Calculations with PySCF at the PBEsol level have now been completed for 12 crystals that contain gallium, and the table gives their density of states near the Fermi level and Fermi velocity. The mean atomic mass is not a calculated result but follows from the formula.

| crystal | mean atomic mass (u) | DOS within 0.2 eV of the Fermi level (states/eV per atom) | mean Fermi velocity (×10⁵ m/s) |
|---|---|---|---|
| HfGaPd2 (Heusler) | 115 | 0.56 | 4.51 |
| Ga2PtRh (P4/mmm) | 109 | 0.44 | 5.54 |
| ErGa2 (P6/mmm) | 102 | 2.48 | 1.14 |
| SrGa2 (P6/mmm) | 76 | 0.43 | 5.76 |
| GaCo (CsCl type) | 64 | 0.60 | 2.62 |
| ScGa3 (Cu3Au type) | 64 | 0.41 | 7.00 |
| GaAgC (half-Heusler) | 63 | 0.18 | 6.44 |
| GaNi3 (Fm-3m) | 61 | 0.80 | 3.02 |
| CaGa2 (P6/mmm) | 60 | 0.44 | 7.11 |
| GaFe3 (Fm-3m) | 59 | 0.87 | 2.63 |
| GaFe3 (Cu3Au type) | 59 | 0.42 | 2.84 |
| Li3Ga (Fm-3m) | 23 | 0.39 | 8.30 |

Among these crystals, ErGa2 has the highest density of states near the Fermi level (2.48 states/eV per atom) and GaAgC the lowest (0.18 states/eV per atom). With some exceptions, the crystals whose Fermi velocity is higher show a lower density of states near the Fermi level. Against this trend, Ga2PtRh has a higher Fermi velocity than GaFe3 (Cu3Au type) (5.54 ×10⁵ m/s and 2.84 ×10⁵ m/s), but its density of states near the Fermi level of 0.44 states/eV per atom is higher than the 0.42 states/eV per atom of GaFe3 (Cu3Au type).